**Crystals of space group P2/m: mean nearest-neighbour distance, Poisson's ratio and bulk modulus**

This table covers 14 crystals of space group P2/m. It shows mean nearest-neighbour distance, Poisson's ratio and bulk modulus. These were computed with MACE-MPA-0, using MACE 0.3.16. The mean atomic mass is not a calculated result. It follows from the formula.

| crystal | mean nearest-neighbour distance (Å) | Poisson's ratio | mean atomic mass (u) | bulk modulus (GPa) |
|---|---|---|---|---|
| CrCoSn2 | 2.64 | 0.2797 | 87.09 | 99 |
| KYSO | 2.58 | 0.2176 | 44.02 | 51 |
| Sc5InN6 | 2.25 | 0.2027 | 35.30 | 188 |
| TaVC2 | 2.11 | 0.2497 | 63.98 | 304 |
| IrMo3O8 | 2.01 | 0.3537 | 50.67 | 210 |
| NiAu2Pt | 2.76 | 0.3859 | 161.93 | 172 |
| Y6ScInN8 | 2.40 | 0.2154 | 50.33 | 156 |
| Co4Ni8PdPt | 2.48 | 0.2932 | 71.91 | 205 |
| YSc2AlN4 | 2.23 | 0.2314 | 32.73 | 193 |
| CoCu2Pt | 2.61 | 0.3227 | 95.28 | 175 |
| CoCu5 | 2.52 | 0.3232 | 62.78 | 139 |
| Y2Sc2AlInN6 | 2.27 | 0.2515 | 41.13 | 181 |
| Co5Si3Ge2 | 2.38 | 0.4031 | 52.42 | 202 |
| Fe3Co2Ni | 2.47 | 0.3202 | 57.35 | 191 |

The bulk modulus ranges from 51 GPa for KYSO to 304 GPa for TaVC2. Bulk modulus and mean nearest-neighbour distance tend to move in opposite directions. Where the bulk modulus is higher, the mean nearest-neighbour distance is usually smaller. Co4Ni8PdPt and Sc5InN6 are one exception. The bulk modulus of Co4Ni8PdPt is higher (205 GPa against 188 GPa). But its mean nearest-neighbour distance is larger (2.48 Å against 2.25 Å). A further exception is NiAu2Pt compared with KYSO. NiAu2Pt has a higher bulk modulus (172 GPa vs. 51 GPa), but its mean nearest-neighbour distance is larger (2.76 Å vs. 2.58 Å).